Calculated density and volume per atom for crystals that contain rubidium

The table lists the density and volume per atom of 11 crystals that contain rubidium, calculated with LDA in SIESTA. The mean atomic mass was obtained from the formula and is not an output of the runs.

\begin{tabular}{lrrrr}
\hline
crystal & structure & mean atomic mass (u) & density (g/cm³) & volume per atom (Å³) \\
\hline
Rb2TaNbO6 & Fm-3m & 54.1 & 7.04 & 12.8 \\
CsRb2TaO8 & I-42m & 51.1 & 5.29 & 16.0 \\
RbMnTe2 & I-4m2 & 98.9 & 5.23 & 31.4 \\
RbY2AgF8 & P2\_1/m & 43.6 & 4.93 & 14.7 \\
RbCd2AsSe & I-4m2 & 92.8 & 4.84 & 31.9 \\
CsRbW4S12 & F-43m & 74.4 & 4.76 & 25.9 \\
Rb2TeBr6 & Fm-3m & 86.4 & 4.57 & 31.4 \\
RbGeI2Br & Cm & 98.4 & 4.57 & 35.8 \\
Rb2TeCl6 & Fm-3m & 56.8 & 3.52 & 26.8 \\
RbLiS & P4/nmm & 41.5 & 3.15 & 21.9 \\
RbNaS & P4/nmm & 46.8 & 3.01 & 25.9 \\
\hline
\end{tabular}

The volume per atom is largest for RbGeI2Br, at 35.8 Å³, and smallest for Rb2TaNbO6, at 12.8 Å³. There is a tendency for the volume per atom to be larger when the mean atomic mass is higher. Rb2TaNbO6 and RbLiS go against this tendency. Rb2TaNbO6 has the higher mean atomic mass (54.1 u against 41.5 u), yet its volume per atom is smaller: 12.8 Å³ against 21.9 Å³. For the 3 entries that contain tellurium, the mean volume per atom comes to 29.9 Å³. The other entries average 23.1 Å³.